Computed minimum direct gap and surface energy of selected films that contain aluminium

Listed below are the minimum direct gap and surface energy of 14 films that contain aluminium. All values were calculated at the PBE level, with SIESTA 5.4.2 used throughout.

```
crystal	crystal structure	film	minimum direct gap (eV)	surface energy (J/m²)
AlGaInP3(11-20)	P3m1	4.0 Å	2.101	0.6
Al2B2PN3(010)	Cm	6.7 Å	1.640	1.0
GaAlP2(11-20)	P3m1	7.8 Å	1.942	0.8
InAlN2(100)	Pna2_1	8.6 Å	1.170	1.7
Al2GaAs3(100)	I-4m2	4.0 Å	1.900	0.6
ScAlO3(001)	C2/m	11.5 Å	3.399	1.6
AlCuTe2(110)	I-42d	4.3 Å	1.905	0.3
CaAl2GaAs(11-20)	P3m1	4.2 Å	0.850	0.7
AlGaSbP(11-20)	P3m1	4.1 Å	1.748	0.4
Al3Ga2AsP4(11-20)	R3m	3.9 Å	2.200	0.7
AlGaIn3Sb3N2(010)	Cm	4.0 Å	1.659	0.2
AlPO4(001)	P2_1	9.0 Å	3.865	0.9
Al2O3(001)	C2/m	5.5 Å	2.961	1.3
Sc2Al2InN5(110)	C2/m	8.8 Å	0.655	2.1
```

No systematic dependence of the surface energy on the minimum direct gap can be discerned from these data.